### Calculated work function and density of states near the Fermi level of films that contain nitrogen

The table lists 14 films that contain nitrogen with their work function and density of states near the Fermi level, calculated with rev-vdW-DF2 in CP2K. The crystal structures had been relaxed beforehand with r2SCAN.

| crystal | crystal structure | film | work function (eV) | DOS within 0.2 eV of the Fermi level (states/eV per atom) |
|---|---|---|---|---|
| WMoN2(11-20) | P-6m2 | 5.7 Å | 4.68 | 0.421 |
| HfTi3N2(010) | Amm2 | 10.4 Å | 3.67 | 0.761 |
| HfTi4N4(001) | I4/m | 8.4 Å | 3.11 | 0.467 |
| Ti3CN2(010) | Cmmm | 19.1 Å | 3.73 | 0.355 |
| ZrHf5N6(100) | C2/m | 20.3 Å | 2.59 | 0.311 |
| Ta5NbN6(10-10) | P-62m | 4.5 Å | 4.83 | 0.992 |
| Hf3N2(11-20) | R-3m | 9.6 Å | 3.39 | 0.473 |
| HfN(10-10) | NiAs type | 8.1 Å | 3.80 | 0.350 |
| TaWN2(11-20) | P-6m2 | 4.3 Å | 4.30 | 0.808 |
| Ta2CN(110) | Cmc2_1 | 12.4 Å | 3.33 | 0.469 |
| ScBN2(001) | C2/m | 14.6 Å | 4.56 | 0.116 |
| TaNbCN(11-20) | P3m1 | 4.5 Å | 4.38 | 0.675 |
| Hf2TiCN2(11-20) | P3m1 | 9.5 Å | 3.54 | 0.391 |
| Zr2AsN(110) | P4/mmm | 10.1 Å | 4.04 | 0.463 |

The work function does not follow the density of states near the Fermi level in any clear way here.